For 8 crystals of space group P3m1 we calculated the minimum optical phonon frequency and density with CHGNet 0.3.0, using the chgnet package, and the results are collected in the following table.

| crystal | min. optical phonon at Γ (cm⁻¹) | density (g/cm³) |
|---|---|---|
| ZrHfSiO6 | −410 | 7.14 |
| ZrHfVO6 | −189 | 7.31 |
| Mg2Co3HgO6 | −58 | 6.62 |
| ZnCdTe2 | 17 | 5.50 |
| AlGaSbAs | 38 | 4.62 |
| Si3Sn | 49 | 3.54 |
| Ga2AsP | 58 | 4.61 |
| AlBN2 | 176 | 3.33 |

The minimum optical phonon frequency spans from −410 cm⁻¹ for ZrHfSiO6 to 176 cm⁻¹ for AlBN2. Crystals with a higher minimum optical phonon frequency mostly have a lower density. ZrHfVO6 and ZrHfSiO6 go against this. Although ZrHfVO6 has the higher minimum optical phonon frequency of the two, −189 cm⁻¹ against −410 cm⁻¹, its density is higher, 7.31 g/cm³ against 7.14 g/cm³. Taking only the 3 crystals that contain oxygen, we get a mean minimum optical phonon frequency of −219 cm⁻¹. The other crystals give 68 cm⁻¹. Negative values in the phonon table should be read as imaginary frequencies, and any imaginary frequency tells us the structure is not stable in the form given here.